# Ionisation energy, electron affinity and band gap for a set of films that contain selenium

Calculations with HSE06@PBE, carried out in GPAW 26.7.0, give the ionisation energy, electron affinity and band gap of the 12 films that contain selenium listed below. Before these calculations, all structures were relaxed with r2SCAN.

| crystal | crystal structure | film | ionisation energy (eV) | electron affinity (eV) | band gap (eV) |
|---|---|---|---|---|---|
| Pb6Te5Se(10-10) | P-3m1 | 7.8 Å | 5.1 | 4.000 | 1.1 |
| MgPbTeSe(11-20) | R3m | 8.5 Å | 5.4 | 3.291 | 2.1 |
| MgCdSeS(11-20) | P3m1 | 6.3 Å | 6.8 | 3.475 | 3.3 |
| ZnIn2Se4(101) | I-42m | 15.3 Å | 6.4 | 4.649 | 1.8 |
| Zn4TeSe2S(100) | I-42m | 14.2 Å | 5.1 | 3.705 | 1.4 |
| Ag4TeSe(010) | Pc | 8.7 Å | 5.4 | 4.230 | 1.1 |
| ZnSe(110) | zinc blende | 6.0 Å | 6.4 | 3.443 | 2.9 |
| Cd3Te2Se(010) | Imm2 | 20.2 Å | 5.7 | 4.199 | 1.5 |
| Na2Se(110) | antifluorite | 9.7 Å | 5.3 | 2.349 | 2.9 |
| ZrSeO(100) | P4/nmm | 3.6 Å | 6.1 | 3.703 | 2.4 |
| BaSe2(010) | C2/c | 9.6 Å | 4.9 | 3.076 | 1.8 |
| Na4SeS(101) | P4/mmm | 7.7 Å | 4.7 | 1.578 | 3.1 |

Close in electron affinity (3.705 eV and 3.703 eV), the crystals Zn4TeSe2S(100) and ZrSeO(100) are far apart in band gap, at 1.4 eV and 2.4 eV. In most cases, a crystal with a larger electron affinity has a smaller band gap. An exception to the tendency is found in MgCdSeS(11-20) and BaSe2(010), where the electron affinity is larger for MgCdSeS(11-20) (3.475 eV versus 3.076 eV) while the band gap of MgCdSeS(11-20) is larger (3.3 eV versus 1.8 eV). A mean band gap of 1.4 eV is found for the 5 crystals that contain tellurium, compared with 2.6 eV for the others.